Sheets that contain tellurium and their electron affinity and minimum direct gap

The numbers below are calculated, not measured. They give electron affinity and minimum direct gap for 7 sheets that contain tellurium, from r2SCAN+D3(BJ) runs in GPAW 26.7.0. The structures were relaxed first, with PBE+D3(BJ). These calculations used them as they were.

```
crystal                    form  electron affinity (eV)  minimum direct gap (eV)
Bi2TeSe2               2 layers                   4.702                    0.978
BiSbTeSe2  parallel, Se over Te                   4.628                    0.793
Bi2Te2Se               2 layers                   4.511                    0.727
Bi2Te3     parallel, Te over Bi                   4.229                    0.948
Bi3SbTe6           single layer                   4.183                    1.329
InCuTe2                5 layers                   4.134                    0.422
InTe       parallel, Te over Te                   3.913                    1.658
```

Of all these crystals, InTe has the largest minimum direct gap and InCuTe2 the smallest. The values are 1.658 eV and 0.422 eV. Electron affinity and minimum direct gap don't seem related here. Neither one tells you much about the other.